Values of band gap, effective electron mass and effective hole mass in crystals that contain sodium

The table lists the band gap, effective electron mass and effective hole mass of 7 crystals that contain sodium, calculated with LDA in Quantum ESPRESSO. The crystal structures had been relaxed beforehand with PBEsol. The mean atomic mass follows directly from the composition and is not a calculated quantity.

```json
[
  {"crystal": "NaCNO (R3m)", "band gap (eV)": 4.2, "electron mass (mₑ)": 0.65, "hole mass (mₑ)": 2.375, "mean atomic mass (u)": 16.3},
  {"crystal": "NaLiSi4N6 (Cm)", "band gap (eV)": 4.5, "electron mass (mₑ)": 0.49, "hole mass (mₑ)": 2.292, "mean atomic mass (u)": 18.9},
  {"crystal": "Na6AsPSe4S4 (P1)", "band gap (eV)": 0.9, "electron mass (mₑ)": 0.48, "hole mass (mₑ)": 0.822, "mean atomic mass (u)": 43.0},
  {"crystal": "NaIn2AgS4 (C2/m)", "band gap (eV)": 0.7, "electron mass (mₑ)": 0.14, "hole mass (mₑ)": 0.839, "mean atomic mass (u)": 61.1},
  {"crystal": "KNaTe (P4/nmm)", "band gap (eV)": 1.8, "electron mass (mₑ)": 0.21, "hole mass (mₑ)": 0.637, "mean atomic mass (u)": 63.2},
  {"crystal": "NaTlO2 (R-3m)", "band gap (eV)": 0.6, "electron mass (mₑ)": 0.22, "hole mass (mₑ)": 1.098, "mean atomic mass (u)": 64.8},
  {"crystal": "NaLaSe2 (R-3m)", "band gap (eV)": 2.0, "electron mass (mₑ)": 0.55, "hole mass (mₑ)": 1.118, "mean atomic mass (u)": 80.0}
]
```

A larger effective hole mass mostly goes with a larger effective electron mass. The trend does not hold for NaLiSi4N6 compared with NaLaSe2. With an effective hole mass of 2.292 mₑ against 1.118 mₑ, NaLiSi4N6 still has the smaller effective electron mass, 0.49 mₑ against 0.55 mₑ. In the table, KNaTe has the smallest effective hole mass, 0.637 mₑ, and NaCNO the largest, 2.375 mₑ. NaTlO2 and NaLaSe2 are close in effective hole mass, at 1.098 mₑ and 1.118 mₑ, yet their effective electron mass differs markedly, 0.22 mₑ for NaTlO2 and 0.55 mₑ for NaLaSe2.